Each row of the table is one of 7 crystals that contain niobium. The columns give density, mean nearest-neighbour distance, effective electron mass and formation energy, calculated with PBEsol and the program Quantum ESPRESSO 7.5.

```
crystal             density (g/cm³)  mean nearest-neighbour distance (Å)  electron mass (mₑ)  formation energy (eV/atom)
NbInSiGeO8 (I-4m2)            5.493                                1.760                1.37                      -2.213
Na2NbPO6 (R32)                3.133                                1.773                1.09                      -1.965
NbVIn2O8 (P2)                 6.050                                1.893                2.18                      -2.198
TaNbO5 (I4mm)                 4.462                                1.904                0.39                      -2.662
TaNbO5 (Cmcm)                 4.468                                1.904                0.39                      -2.662
KLiNb2O6 (R32)                4.585                                2.066                0.48                      -2.549
NaNbS3 (R3c)                  3.355                                2.393                0.39                      -0.928
```

Of all the crystals, NaNbS3 has the largest mean nearest-neighbour distance, with 2.393 Å. At the other end stands NbInSiGeO8, with 1.760 Å. The effective electron mass and the mean nearest-neighbour distance are roughly opposed here. A larger effective electron mass generally comes with a smaller mean nearest-neighbour distance. KLiNb2O6 and TaNbO5 (I4mm) run against this tendency. Although KLiNb2O6 has the larger effective electron mass (0.48 mₑ, compared with 0.39 mₑ for TaNbO5 (I4mm)), its mean nearest-neighbour distance of 2.066 Å is larger than the 1.904 Å of TaNbO5 (I4mm).